The table lists mean nearest-neighbour distance and minimum direct gap for 7 sheets that contain tellurium. We compute all values with LDA in GPAW 26.7.0.

| crystal | mean nearest-neighbour distance (Å) | minimum direct gap (eV) |
|---|---|---|
| GeSb2Te2Se2 | 2.8150 | 0.373 |
| InSnBiTe4 | 2.9888 | 0.601 |
| ScGeBiTe4 | 2.9016 | 0.886 |
| Ga4TeSeS2 | 2.3833 | 1.473 |
| Al4TeSeS2 | 2.3615 | 1.296 |
| BiAsTe2S | 2.7876 | 1.113 |
| In4TeSeS2 | 2.5489 | 1.331 |

The minimum direct gap and the mean nearest-neighbour distance tend to move in opposite directions: a larger minimum direct gap usually comes with a smaller mean nearest-neighbour distance. Not every pair follows the pattern. For InSnBiTe4 and GeSb2Te2Se2, the minimum direct gaps are 0.601 eV and 0.373 eV, so InSnBiTe4 has the larger minimum direct gap, yet the mean nearest-neighbour distances are 2.9888 Å and 2.8150 Å, and the mean nearest-neighbour distance of InSnBiTe4 is the larger one. The minimum direct gap is largest for Ga4TeSeS2 (1.473 eV) and smallest for GeSb2Te2Se2 (0.373 eV).